# Sheets that contain indium: ionisation energy, electron affinity and minimum direct gap

I run HSE06 calculations in VASP for 9 sheets that contain indium, and the table shows the resulting ionisation energy, electron affinity and minimum direct gap. The structures come from an earlier relaxation with PBE+D3(BJ), not with the method used here.

| crystal | form | ionisation energy (eV) | electron affinity (eV) | minimum direct gap (eV) |
|---|---|---|---|---|
| InCuTe2 | single layer | 5.17 | 3.40 | 1.8 |
| Ga5InTe6 | 2 layers | 5.27 | 3.45 | 1.9 |
| GaInTe2 | 2 layers | 5.27 | 3.83 | 1.5 |
| InTe | parallel, Te over Te | 5.57 | 3.72 | 1.9 |
| InSe | parallel, Se over a hollow | 6.05 | 4.27 | 1.8 |
| GaInSeS | 2 layers | 6.34 | 4.30 | 2.1 |
| InS | parallel, S over a hollow | 6.59 | 4.37 | 2.3 |
| InAgCl4 | single layer | 7.63 | 4.11 | 3.5 |
| InClO | single layer | 8.72 | 4.58 | 4.4 |

The minimum direct gap and the ionisation energy mostly go together. A larger minimum direct gap usually comes with a higher ionisation energy. Ga5InTe6 and InSe go against this: Ga5InTe6 has the larger minimum direct gap (1.9 eV against 1.8 eV), yet its ionisation energy is lower, 5.27 eV against 6.05 eV. GaInTe2 has the smallest minimum direct gap, 1.5 eV, and InClO the largest, 4.4 eV. The crystals that contain tellurium (4 of them) have a mean minimum direct gap of 1.8 eV, the others one of 2.8 eV.